## Maximum zone-centre phonon frequency without LO shift, minimum optical phonon frequency and formation energy of crystals that contain antimony

We calculate the maximum zone-centre phonon frequency without LO shift, minimum optical phonon frequency and formation energy of 9 crystals that contain antimony with PET-OMat-S, running UPET 0.3.1, and collect the results in this table.

| crystal | structure | max. phonon at Γ, no LO shift (cm⁻¹) | min. optical phonon at Γ (cm⁻¹) | formation energy (eV/atom) |
|---|---|---|---|---|
| Ba2TiMnSb4 | I-4m2 | 231.3 | -83.14 | -0.5839 |
| AlIn3SbN3 | Pm | 646.9 | 46.95 | -0.1251 |
| InCu2Sb | P-6m2 | 221.6 | 107.69 | -0.0048 |
| GaGeSnSb3Te8 | Pm | 161.1 | 15.82 | -0.0601 |
| La2CuIrSb4 | P-4m2 | 178.0 | -31.44 | -0.6915 |
| Cu3Sn2Sb2 | Cm | 165.0 | 54.27 | 0.0384 |
| Al3Sb2As | Imm2 | 333.5 | 65.54 | -0.2425 |
| Fe3Sb | Cu3Au type | 248.2 | 126.94 | 0.1334 |
| AlIn4Sb2As3 | Cm | 316.4 | 37.33 | -0.1972 |

At 0.1334 eV/atom, the formation energy of Fe3Sb is the highest in the table. La2CuIrSb4 sits at the other end with -0.6915 eV/atom. As a rule, though not without exceptions, the formation energy is higher where the minimum optical phonon frequency is higher. Compare Al3Sb2As with GaGeSnSb3Te8: Al3Sb2As has a higher minimum optical phonon frequency (65.54 cm⁻¹ against 15.82 cm⁻¹), and still its formation energy is lower (-0.2425 eV/atom against -0.0601 eV/atom). When the phonon table shows a negative frequency, the calculation has found an imaginary mode, so the structure is not stable in its present form.